The table below lists the static permittivity, effective electron mass, effective hole mass and minimum optical phonon frequency of 9 crystals that contain tin, as calculated with PBEsol in VASP.

```
crystal                static relative permittivity  electron mass (mₑ)  hole mass (mₑ)  min. optical phonon at Γ (cm⁻¹)
TaIrSn (half-Heusler)                         26.62               0.274             0.7                            160.5
ZrGe2SnO6 (R3m)                               15.70               0.734             2.0                             82.8
Na2SnAs2S6 (P-3)                              15.08               0.374             1.0                             62.3
SiGeSn2O8 (Cmmm)                              13.27               0.226             1.4                            120.5
SiGe2SnO8 (P2/m)                              13.21               0.256             1.4                            142.5
Mg2SnF6 (P-62m)                               12.99               0.592             2.9                             49.8
Si2SnC3 (P6_3mc)                              11.55               0.546             0.6                             71.6
SnS2 (I-42d)                                  10.16               0.294             0.6                             63.6
SnO2 (I4_1/amd)                                9.56               0.214             3.3                            144.3
```

In general, crystals with a higher minimum optical phonon frequency have a smaller effective electron mass, although the relation is not strict. One exception is ZrGe2SnO6, compared with Na2SnAs2S6. Although the minimum optical phonon frequency of ZrGe2SnO6 is higher (82.8 cm⁻¹ against 62.3 cm⁻¹), its effective electron mass (0.734 mₑ) is larger than that of Na2SnAs2S6 (0.374 mₑ). The comparison of TaIrSn with SiGeSn2O8 also runs counter to the tendency, since TaIrSn has a higher minimum optical phonon frequency than SiGeSn2O8, 160.5 cm⁻¹ against 120.5 cm⁻¹, but its effective electron mass of 0.274 mₑ is larger than the 0.226 mₑ found for SiGeSn2O8. The 4 crystals that contain oxygen have a mean minimum optical phonon frequency of 122.5 cm⁻¹, compared with 81.6 cm⁻¹ for the remaining crystals. Of the crystals in the table, TaIrSn has the highest minimum optical phonon frequency, at 160.5 cm⁻¹, and Mg2SnF6 has the lowest, at 49.8 cm⁻¹.